# Crystals that contain germanium and their Poisson's ratio, elastic constant C44, Debye temperature and mean nearest-neighbour distance

Using Quantum ESPRESSO 7.5 at the PBEsol level, we obtain the Poisson's ratio, elastic constant C44, Debye temperature and mean nearest-neighbour distance for 10 crystals that contain germanium. The table below summarizes them.

```
crystal	structure	Poisson's ratio	C44 (GPa)	elastic Debye temperature (K)	mean nearest-neighbour distance (Å)
GeSnSe2	P4/mmm	0.236	23	289	2.8833
Ca3GeSe4	Pm-3m	0.242	24	318	2.9046
SiGe2Pb	P-4m2	0.271	37	249	2.5072
Al2GeSe	I-42d	0.281	40	339	2.4577
LiInGe	half-Heusler	0.201	41	318	2.7183
SiGeSn2	P-4m2	0.254	41	279	2.6160
Ca6GeO8	Fm-3m	0.234	70	624	2.1693
GeSn3O8	R-3	0.284	96	590	1.9744
GeC	R-3m	0.180	98	685	1.7783
MgIn2GeN4	I-4	0.298	99	474	1.9747
```

On the whole, the mean nearest-neighbour distance falls as the elastic constant C44 rises, although the trend admits exceptions. Compare LiInGe with SiGe2Pb. The elastic constant C44 of LiInGe is higher (41 GPa against 37 GPa), while its mean nearest-neighbour distance is larger (2.7183 Å against 2.5072 Å). For the mean nearest-neighbour distance, Ca3GeSe4 marks the upper end of the table at 2.9046 Å, and GeC marks the lower end at 1.7783 Å.